# Crystals of space group Pm: calculated formation energy, density of states near the Fermi level, density and mean nearest-neighbour distance

This table gives the formation energy, density of states near the Fermi level, density and mean nearest-neighbour distance of 9 crystals of space group Pm. Every value was computed with PBEsol using VASP.

| crystal | formation energy (eV/atom) | DOS within 0.2 eV of the Fermi level (states/eV per atom) | density (g/cm³) | mean nearest-neighbour distance (Å) |
|---|---|---|---|---|
| Cd3Ag5 | -0.043 | 0.3 | 10.23 | 2.8644 |
| In3CuAg2Sn2 | 0.027 | 0.4 | 8.29 | 2.7741 |
| ZrNbNi2 | -0.283 | 1.1 | 8.27 | 2.5521 |
| ZrHf2TiSi4 | -0.904 | 0.3 | 7.73 | 2.5476 |
| Al2NiCu4Ag | -0.185 | 0.4 | 7.87 | 2.5373 |
| ZrHfNi2Si4 | -0.697 | 0.3 | 7.45 | 2.4402 |
| Ir4Si3Ge | -0.627 | 0.5 | 13.34 | 2.4277 |
| CoPt3Si3Ge | -0.663 | 0.3 | 11.61 | 2.3618 |
| NaAuH2O2 | -0.702 | 0.1 | 6.53 | 1.4458 |

Formation energy and mean nearest-neighbour distance tend to rise together here: where the formation energy is higher, the mean nearest-neighbour distance is usually larger too. For Ir4Si3Ge (formation energy -0.627 eV/atom, mean nearest-neighbour distance 2.4277 Å) and ZrHf2TiSi4 (formation energy -0.904 eV/atom, mean nearest-neighbour distance 2.5476 Å), the tendency fails: the higher formation energy belongs to Ir4Si3Ge, yet its mean nearest-neighbour distance is smaller. Among all entries, Cd3Ag5 shows the largest mean nearest-neighbour distance (2.8644 Å) and NaAuH2O2 the smallest (1.4458 Å). Close in formation energy, at -0.697 eV/atom and -0.702 eV/atom, the crystals ZrHfNi2Si4 and NaAuH2O2 still differ markedly in mean nearest-neighbour distance, with 2.4402 Å and 1.4458 Å.